A table of net spin moment per atom, Poisson's ratio and elastic constant C11 for crystals that contain iron

For 11 crystals that contain iron, the net spin moment per atom, Poisson's ratio and elastic constant C11 given below were calculated with PBEsol in GPAW 26.7.0.

```
crystal,structure,net moment per atom (μB),Poisson's ratio,C11 (GPa)
Sr2YFeO6,Fm-3m,0.3,0.317,291.7
SrFeO3,cubic perovskite,0.7,0.248,297.2
FeRu2Sn,Heusler,1.0,0.312,318.7
Fe3Ge2,P-6m2,1.1,0.300,278.6
FePd3,Cu3Au type,1.1,0.325,265.1
Fe3Ge,Cu3Au type,1.6,0.342,261.6
FePd,P4/mmm,1.6,0.302,367.8
Fe3Sn,Cu3Au type,1.6,0.317,222.1
GaFe3,Cu3Au type,1.7,0.344,217.1
Fe3Sb,Cu3Au type,1.8,0.332,162.9
Fe2CoRh,P4/mmm,2.1,0.320,300.3
```

GaFe3 has the highest Poisson's ratio in the table, at 0.344, and SrFeO3 the lowest, at 0.248. Crystals with a higher Poisson's ratio tend to have a lower elastic constant C11. One departure from this trend concerns Fe2CoRh and Fe3Ge2. Although the Poisson's ratio of Fe2CoRh is higher (0.320 versus 0.300), its elastic constant C11 is higher (300.3 GPa versus 278.6 GPa). Although the Poisson's ratio is almost equal for the two crystals (0.300 for Fe3Ge2, 0.302 for FePd), they differ clearly in elastic constant C11 (278.6 GPa against 367.8 GPa).